## Mean nearest-neighbour distance and formation energy for a set of crystals of space group Pmn2_1 that contain oxygen

We consider 8 crystals of space group Pmn2_1 that contain oxygen. Their mean nearest-neighbour distance and formation energy, given in the table, are results of PBEsol calculations carried out in Quantum ESPRESSO. The mean atomic mass requires no calculation of the kind described above, since it is fixed by the formula.

\begin{tabular}{lrrr}
\hline
crystal & mean nearest-neighbour distance (Å) & mean atomic mass (u) & formation energy (eV/atom) \\
\hline
InHO2 & 1.4322 & 36.96 & -1.506 \\
Li3VO4 & 1.8032 & 16.97 & -2.423 \\
TiWO5 & 1.8101 & 44.53 & -2.521 \\
TiSiO4 & 1.8228 & 23.32 & -2.928 \\
HfWO5 & 1.8924 & 63.19 & -2.671 \\
VSnO4 & 1.9308 & 38.94 & -1.971 \\
TaNbO4 & 1.9911 & 56.31 & -2.652 \\
CuAgSb2O4 & 2.0476 & 59.87 & -0.759 \\
\hline
\end{tabular}

The largest mean nearest-neighbour distance in the table belongs to CuAgSb2O4 (2.0476 Å), the smallest to InHO2 (1.4322 Å). In most cases, the crystals whose mean atomic mass is higher are also those whose mean nearest-neighbour distance is larger. Consider, as a counterexample, HfWO5 and TaNbO4. The mean atomic mass is 63.19 u for HfWO5 and 56.31 u for TaNbO4, whereas the mean nearest-neighbour distance is 1.8924 Å and 1.9911 Å, so the mean nearest-neighbour distance of HfWO5 is smaller despite its higher mean atomic mass.